# Crystals that contain oxygen: density and mean nearest-neighbour distance

This table covers 11 crystals that contain oxygen. Their density and mean nearest-neighbour distance were calculated with PET-OMat-S using UPET 0.3.1. Mean atomic masses in the table come directly from the formulas, not from the calculations.

| crystal | mean atomic mass (u) | density (g/cm³) | mean nearest-neighbour distance (Å) |
|---|---|---|---|
| KEuHfWO6 (F-43m) | 64.9 | 7.9 | 2.19 |
| MnO2 (P4_2nm) | 29.0 | 4.9 | 1.92 |
| BaSrV2O6 (P-6m2) | 42.3 | 5.1 | 2.14 |
| NaVH3O (P-1) | 15.5 | 2.4 | 1.86 |
| NaHf2FeO6 (I-42m) | 53.2 | 7.2 | 2.12 |
| Ta2NbAsO10 (Pm) | 49.3 | 6.0 | 1.87 |
| Sr2HfRuO6 (I4/m) | 55.1 | 7.0 | 2.14 |
| GeSn3O8 (P2) | 46.4 | 6.6 | 1.99 |
| BaHfFe2O6 (R3) | 52.4 | 6.8 | 2.06 |
| NaLiTaO2 (P3m1) | 48.6 | 6.3 | 2.12 |
| W2MoS6O3 (Cmmm) | 58.7 | 4.2 | 2.15 |

- A higher mean atomic mass goes, on the whole, with a larger mean nearest-neighbour distance.
- BaHfFe2O6 runs against this tendency: its mean atomic mass of 52.4 u is higher than that of BaSrV2O6 (42.3 u), yet its mean nearest-neighbour distance, 2.06 Å, is smaller than the 2.14 Å of BaSrV2O6.
- KEuHfWO6 shows the largest mean nearest-neighbour distance in the table (2.19 Å), while NaVH3O shows the smallest (1.86 Å).